## Mean nearest-neighbour distance, formation energy and density of crystals that contain tungsten

Here are calculated values for 10 crystals that contain tungsten, covering mean nearest-neighbour distance, formation energy and density, obtained with PBE+SOC using VASP.

<table>
<tr><th>crystal</th><th>structure</th><th>mean nearest-neighbour distance (Å)</th><th>formation energy (eV/atom)</th><th>density (g/cm³)</th></tr>
<tr><td>WC</td><td>WC type</td><td>2.20</td><td>-0.18</td><td>15.50</td></tr>
<tr><td>TaReW2</td><td>F-43m</td><td>2.76</td><td>-0.13</td><td>18.85</td></tr>
<tr><td>TaW2Mo</td><td>F-43m</td><td>2.77</td><td>-0.10</td><td>16.34</td></tr>
<tr><td>WN</td><td>WC type</td><td>2.20</td><td>-0.08</td><td>15.94</td></tr>
<tr><td>WMoSiGe</td><td>P3m1</td><td>2.53</td><td>-0.05</td><td>10.19</td></tr>
<tr><td>TaW3</td><td>Ama2</td><td>2.63</td><td>0.05</td><td>18.17</td></tr>
<tr><td>TiW3</td><td>Ama2</td><td>2.60</td><td>0.06</td><td>15.37</td></tr>
<tr><td>W3Mo</td><td>Ama2</td><td>2.60</td><td>0.09</td><td>16.62</td></tr>
<tr><td>TaCuW2</td><td>F-43m</td><td>2.73</td><td>0.25</td><td>16.16</td></tr>
<tr><td>AgW3</td><td>Cu3Au type</td><td>2.83</td><td>0.55</td><td>17.08</td></tr>
</table>

WN and TaCuW2 have nearly the same density (15.94 g/cm³ and 16.16 g/cm³), yet their mean nearest-neighbour distance differs clearly, at 2.20 Å and 2.73 Å. Crystals with a higher density tend to have a larger mean nearest-neighbour distance as well, though the trend is not strict. One pair that goes against the trend is TaW3 and TaW2Mo. The density is 18.17 g/cm³ for TaW3 and 16.34 g/cm³ for TaW2Mo, while the mean nearest-neighbour distance is 2.63 Å and 2.77 Å, so the mean nearest-neighbour distance of TaW3 is smaller despite its higher density.